### Crystals with the cubic Laves structure, calculated Young's modulus and volume per atom

Listed below are 6 crystals with the cubic Laves structure with their Young's modulus and volume per atom, as computed with r2SCAN+SOC in the unnamed code.

| crystal | Young's modulus (GPa) | volume per atom (Å³) |
|---|---|---|
| ZrZn2 | 152.2 | 16.49 |
| HfZn2 | 173.9 | 16.07 |
| HfMo2 | 197.3 | 17.88 |
| NbZn2 | 240.1 | 14.72 |
| TaZn2 | 265.4 | 14.53 |
| HfW2 | 267.7 | 18.18 |

The volume per atom ranges from 14.53 Å³ for TaZn2 to 18.18 Å³ for HfW2. No clear relation between the volume per atom and the Young's modulus is apparent in the table. The mean volume per atom is 17.38 Å³ for the 3 crystals that contain hafnium and 15.25 Å³ for the rest.